This entry holds the band gaps of 11 crystals with the wurtzite structure, as calculated with LDA (VWN) in FLEUR. The crystal structures had been relaxed with PBE before these calculations. The mean atomic mass column comes from the formulas, not from the calculations.

\begin{tabular}{lrr}
\hline
crystal & mean atomic mass (u) & band gap (eV) \\
\hline
BN & 12.4 & 5.0 \\
ZnO & 40.7 & 0.7 \\
GaN & 41.9 & 1.7 \\
GaP & 50.3 & 1.1 \\
SiGe & 50.4 & 0.3 \\
AlAs & 51.0 & 1.6 \\
InN & 64.4 & 0.0 \\
InAs & 94.9 & 0.0 \\
CdSe & 95.7 & 0.3 \\
GaSb & 95.7 & 0.0 \\
SiPb & 117.6 & 0.0 \\
\hline
\end{tabular}

The mean band gap is 2.2 eV for the 3 crystals that contain nitrogen and 0.5 eV for the rest. On the whole, the band gap falls as the mean atomic mass rises: where the mean atomic mass is higher, the band gap is mostly smaller. CdSe and InN go against this tendency. CdSe has the higher mean atomic mass (95.7 u against 64.4 u), yet its band gap is larger (0.3 eV against 0.0 eV).